## Computed mean nearest-neighbour distance and formation energy for crystals that contain tantalum

Listed below are the mean nearest-neighbour distance and formation energy of 9 crystals that contain tantalum, as calculated with vdW-DF-cx in SIESTA 5.4.2.

| crystal | mean nearest-neighbour distance (Å) | formation energy (eV/atom) |
|---|---|---|
| Sr2TaFeO6 (P4/mmm) | 2.0983 | -2.987 |
| TaN (P-62m) | 2.0815 | -1.615 |
| Ta2Se3S2 (C2/m) | 2.4636 | -0.829 |
| TaVS5 (Amm2) | 2.2969 | -0.691 |
| Ti3TaSi3Ge (Pm) | 2.5881 | -0.474 |
| TaSbS5 (Amm2) | 2.4647 | -0.354 |
| TaP (P-62m) | 2.4255 | -0.351 |
| Ta2VP3 (P-6) | 2.4113 | -0.320 |
| La2ScTa (Pmm2) | 3.2134 | 0.450 |

A broad positive relation between formation energy and mean nearest-neighbour distance is seen: the crystals with a higher formation energy mostly show a larger mean nearest-neighbour distance. Counter to the trend, Ta2VP3 shows a mean nearest-neighbour distance of 2.4113 Å, which is smaller than the 2.5881 Å found for Ti3TaSi3Ge, even though Ta2VP3 has the higher formation energy (-0.320 eV/atom against -0.474 eV/atom). The highest formation energy in the table is found for La2ScTa (0.450 eV/atom), and the lowest formation energy for Sr2TaFeO6 (-2.987 eV/atom).